### Table of lattice parameter c and density for crystals with the rutile structure

Calculations with PBEsol, performed in VASP 6.6.1, provide the lattice parameter c and density of 9 crystals with the rutile structure, which are shown in the table.

```
crystal,c (Å),density (g/cm³)
HfS2,3.646,6.107
CaC2,5.273,2.108
PbI2,4.734,5.674
PbF2,3.888,6.712
PbCl2,4.372,4.707
PbS2,3.975,5.745
HfSe2,3.775,7.374
PbBr2,4.515,5.431
PrO2,3.571,6.316
```

In general, the lattice parameter c is smaller where the density is higher, with some exceptions. Not every pair follows this rule. With 5.674 g/cm³ against 4.707 g/cm³, PbI2 has a higher density than PbCl2, but its lattice parameter c is larger: 4.734 Å compared with 4.372 Å.

Another case that runs against the tendency involves PbF2 and HfS2. The density is higher for PbF2, at 6.712 g/cm³, than for HfS2, at 6.107 g/cm³, whereas the lattice parameter c is larger for PbF2 (3.888 Å) than for HfS2 (3.646 Å). The values of density span the interval between CaC2, at 2.108 g/cm³, and HfSe2, at 7.374 g/cm³. The density does not change in one direction along the series PbF2 6.712 g/cm³, PbCl2 4.707 g/cm³, PbBr2 5.431 g/cm³, PbI2 5.674 g/cm³, even though only one element is replaced by the next one down its group.